Listed in this table are 12 crystals of space group P4/mbm, together with their mean nearest-neighbour distance and density. All values were calculated with PET-OMat-S using UPET 0.3.1.

| crystal | mean nearest-neighbour distance (Å) | density (g/cm³) |
|---|---|---|
| KCaI3 | 3.25 | 3.41 |
| Mg2NiIr5B2 | 2.30 | 14.07 |
| La3Si2 | 2.91 | 5.61 |
| YB2C2 | 1.76 | 4.37 |
| MoTeO6 | 1.91 | 4.95 |
| MnFeB | 2.13 | 7.60 |
| Nb2CrB2 | 2.19 | 7.44 |
| Ta2CrB2 | 2.18 | 12.67 |
| Pr2SnPb2 | 3.17 | 8.58 |
| Sr2ZrSnO6 | 2.19 | 5.71 |
| Nb3B2 | 2.24 | 7.75 |
| Hf2AlNi2 | 2.59 | 10.43 |

The values of the density and those of the mean nearest-neighbour distance vary independently of one another, as far as this table shows. The mean nearest-neighbour distance ranges from 1.76 Å for YB2C2 to 3.25 Å for KCaI3.